Below, 10 crystals of space group Pmm2 are compared by their minimum optical phonon frequency and Debye temperature. Every entry is a calculated result, obtained with PBEsol in the unnamed plane-wave code.

| crystal | min. optical phonon at Γ (cm⁻¹) | elastic Debye temperature (K) |
|---|---|---|
| LuZrHf2 | 69.12 | 257 |
| HfTa2NbN4 | 141.96 | 601 |
| Ga6Sb3AsP2 | 42.07 | 306 |
| AlGa3Bi3As | 29.15 | 204 |
| Ni2SiGe | 142.18 | 423 |
| InCuAg2 | 72.15 | 216 |
| Hg4SeS3 | 20.96 | 158 |
| CuIrMo2 | 113.11 | 414 |
| ZnCdSeS | 59.48 | 244 |
| VW2MoC4 | 173.11 | 684 |

The minimum optical phonon frequency ranges from 20.96 cm⁻¹ for Hg4SeS3 to 173.11 cm⁻¹ for VW2MoC4. Where the Debye temperature is higher, the minimum optical phonon frequency is mostly higher too. The tendency does not hold for Ga6Sb3AsP2 and InCuAg2: Ga6Sb3AsP2 has the higher Debye temperature, 306 K against 216 K, but a lower minimum optical phonon frequency, 42.07 cm⁻¹ against 72.15 cm⁻¹.